Calculations with PBEsol+D3(BJ) in VASP 6.6.1 gave the lattice parameter c, band gap and density of the 9 crystals with the wurtzite structure in this table.

| crystal | c (Å) | band gap (eV) | density (g/cm³) |
|---|---|---|---|
| BeO | 4.3532 | 7.6 | 3.066 |
| BN | 4.1904 | 4.9 | 3.539 |
| ZnS | 6.1578 | 2.3 | 4.318 |
| AlP | 6.2903 | 1.8 | 2.408 |
| SnC | 5.7966 | 1.0 | 6.890 |
| CdTe | 7.4385 | 0.8 | 6.042 |
| InN | 5.6770 | 0.0 | 7.034 |
| HgSe | 7.0340 | 0.0 | 8.254 |
| InSb | 7.4832 | 0.0 | 5.872 |

As a tendency, the band gap is smaller where the density is higher. The tendency does not hold for BN against AlP. With a density of 3.539 g/cm³ against 2.408 g/cm³, BN still has a band gap of 4.9 eV, which is larger than the 1.8 eV of AlP.

The tendency fails for SnC and InSb too. With 6.890 g/cm³ against 5.872 g/cm³, the density of SnC is higher, yet its band gap, 1.0 eV, is larger than the 0.0 eV found for InSb. The density ranges from 2.408 g/cm³ for AlP to 8.254 g/cm³ for HgSe.